### Density and mean nearest-neighbour distance across crystals of space group C2/m that contain carbon

The table lists density and mean nearest-neighbour distance for 15 crystals of space group C2/m that contain carbon, calculated with PET-OMat-S in UPET 0.3.1. Mean atomic masses are taken from the formulas, not from the calculations.

| crystal | density (g/cm³) | mean nearest-neighbour distance (Å) | mean atomic mass (u) |
|---|---|---|---|
| AlAuC2N4 | 5.146 | 1.421 | 38 |
| Cd2HgC3N6 | 5.359 | 1.535 | 45 |
| CaC2 | 2.168 | 1.690 | 21 |
| GeSiC2 | 4.542 | 1.797 | 31 |
| SiGeC | 4.272 | 1.853 | 38 |
| TaV2MoC4 | 8.878 | 2.110 | 53 |
| Ti5MoC6 | 5.543 | 2.162 | 34 |
| Ta3W2C5 | 14.733 | 2.186 | 97 |
| TiTa2C3 | 11.294 | 2.192 | 74 |
| Hf2TiNbC4 | 9.715 | 2.244 | 68 |
| Hf6CN5 | 13.500 | 2.258 | 96 |
| ZrHf2CN2 | 11.133 | 2.269 | 81 |
| Zr2CN | 6.867 | 2.313 | 52 |
| ZrHf7C8 | 11.841 | 2.320 | 90 |
| Zr3HfC4 | 8.035 | 2.338 | 63 |

The mean nearest-neighbour distance and the mean atomic mass largely follow each other: a larger mean nearest-neighbour distance usually comes with a higher mean atomic mass. The trend does not hold for Zr3HfC4 and Ta3W2C5. With 2.338 Å against 2.186 Å, the mean nearest-neighbour distance of Zr3HfC4 is larger, while its mean atomic mass, 63 u against 97 u, is lower. The mean nearest-neighbour distance ranges from 1.421 Å for AlAuC2N4 to 2.338 Å for Zr3HfC4. Ti5MoC6 and TiTa2C3 have nearly the same mean nearest-neighbour distance (2.162 Å and 2.192 Å) but clearly different mean atomic mass (34 u and 74 u).